For 6 films that contain cadmium, ionisation energy and minimum direct gap were calculated with r2SCAN+rVV10 using VASP. The results are listed below. Structural relaxation was done separately, with PBEsol, before these runs.

\begin{tabular}{lrrrr}
\hline
crystal & crystal structure & film & ionisation energy (eV) & minimum direct gap (eV) \\
\hline
Cd2As2O7(110) & C2/m & 5.5 Å & 7.84 & 2.8 \\
CdHgS2(11-20) & P3m1 & 8.3 Å & 6.15 & 1.7 \\
Cd2SeS(110) & P4/mmm & 13.8 Å & 5.26 & 1.0 \\
Mg4CdS5(100) & I-4m2 & 8.1 Å & 6.41 & 3.1 \\
MgCd2Te3(010) & Imm2 & 6.9 Å & 5.79 & 2.2 \\
CdPbTeSe(11-20) & R3m & 6.4 Å & 5.14 & 2.1 \\
\hline
\end{tabular}

At the top of the minimum direct gap range is Mg4CdS5(100) with 3.1 eV. At the bottom is Cd2SeS(110) with 1.0 eV. Minimum direct gap generally follows ionisation energy: crystals whose ionisation energy is higher mostly have a larger minimum direct gap. An exception: Cd2As2O7(110) has an ionisation energy of 7.84 eV against 6.41 eV for Mg4CdS5(100), so the higher value, but a minimum direct gap of 2.8 eV against 3.1 eV, which is smaller.